This table collects PBEsol results for the density of states near the Fermi level and formation energy of 11 crystals that contain zinc. I performed the calculations with GPAW 26.7.0. Unlike the other columns, the mean atomic mass requires no calculation and is derived from the formula alone.

| crystal | mean atomic mass (u) | DOS within 0.2 eV of the Fermi level (states/eV per atom) | formation energy (eV/atom) |
|---|---|---|---|
| Zn2Sb (P4/nmm) | 84.2 | 0.369 | 0.1124 |
| ZnCd3 (Cu3Au type) | 100.7 | 0.342 | 0.0730 |
| Zn3Au3As2 (Pmm2) | 117.1 | 0.327 | 0.0437 |
| ZnSnBi2 (R3m) | 150.5 | 0.158 | 0.1094 |
| ScZn3B (Pm-3m) | 50.4 | 0.589 | 0.1925 |
| YZnNi4 (Cmmm) | 64.8 | 0.665 | −0.3944 |
| Sr2TiZnO6 (P4/mmm) | 38.4 | 0.697 | −2.3620 |
| Mn3ZnTe4 (P-43m) | 92.6 | 0.386 | 0.0319 |
| TiZn2Pd (P4/mmm) | 71.3 | 0.805 | −0.3512 |
| Li6ZnAg (R-3m) | 26.9 | 0.441 | −0.0947 |
| ZnCd2N2 (I4/mmm) | 63.6 | 0.097 | 0.4199 |

Across the table, the density of states near the Fermi level and the formation energy broadly move in opposite directions. An exception is found for ScZn3B and Zn3Au3As2: the density of states near the Fermi level of ScZn3B is higher (0.589 states/eV per atom against 0.327 states/eV per atom), yet its formation energy is higher (0.1925 eV/atom against 0.0437 eV/atom).